The table lists the density of states near the Fermi level, mean nearest-neighbour distance and Fermi velocity of 7 crystals that contain tellurium, calculated with rSCAN in VASP.

| crystal | structure | DOS within 0.2 eV of the Fermi level (states/eV per atom) | mean nearest-neighbour distance (Å) | mean Fermi velocity (×10⁵ m/s) |
|---|---|---|---|---|
| NiTe | NiAs type | 0.606 | 2.651 | 4.91 |
| CdTe | rock salt | 0.346 | 3.046 | 5.12 |
| PdTe | NiAs type | 0.516 | 2.810 | 5.80 |
| HgPbTe2 | R-3m | 0.308 | 3.131 | 6.08 |
| HgSnTeSe | Pmm2 | 0.184 | 2.838 | 7.15 |
| Ga2TeS | P4/mmm | 0.328 | 2.794 | 9.29 |
| PdTe | rock salt | 0.580 | 2.786 | 9.91 |

In this set, the mean nearest-neighbour distance is largest for HgPbTe2 (3.131 Å) and smallest for NiTe (2.651 Å). Across the table, density of states near the Fermi level and mean nearest-neighbour distance mostly move in opposite directions, a higher density of states near the Fermi level usually meaning a smaller mean nearest-neighbour distance. Compare CdTe and HgSnTeSe: CdTe has the higher density of states near the Fermi level, 0.346 states/eV per atom against 0.184 states/eV per atom, yet its mean nearest-neighbour distance of 3.046 Å is larger than the 2.838 Å found for HgSnTeSe.